### Calculation record: net spin moment per atom and volume per atom of crystals of three elements

For 15 crystals of three elements, the net spin moment per atom and volume per atom were calculated with HSE06, using the unnamed code, and are listed below.

| crystal | structure | net moment per atom (μB) | volume per atom (Å³) |
|---|---|---|---|
| BaNi3O4 | Cmmm | 0.25 | 14.8 |
| CoNiPt4 | P4/nmm | 0.75 | 14.3 |
| BaMnF6 | Fm-3m | 0.38 | 21.1 |
| Gd2BiO2 | I4/mmm | 2.80 | 20.9 |
| La2NiSe4 | I4/mmm | 0.00 | 24.8 |
| SrFeO3 | cubic perovskite | 0.80 | 11.3 |
| GdGaO3 | R3c | 1.40 | 11.3 |
| InFe2Pb | Imm2 | 1.37 | 20.2 |
| FeRu5Sn6 | C2/m | 0.52 | 19.3 |
| MnCdTe2 | P-4m2 | 1.25 | 34.0 |
| Gd2SbO2 | I4/mmm | 2.80 | 20.3 |
| Al2NiPt5 | I4/mmm | 0.22 | 14.2 |
| FeNiPt2 | P4/mmm | 1.41 | 13.8 |
| SrRuO3 | cubic perovskite | 0.40 | 12.0 |
| Y2NiO4 | I4/mmm | 0.00 | 11.9 |

The volume per atom and the net spin moment per atom appear unrelated in these data. Averaged over the 3 crystals that contain gadolinium, the net spin moment per atom is 2.33 μB. For the remaining crystals it is 0.61 μB. The volume per atom of InFe2Pb, 20.2 Å³, is close to that of Gd2SbO2, 20.3 Å³. Their net spin moments per atom differ clearly: 1.37 μB against 2.80 μB.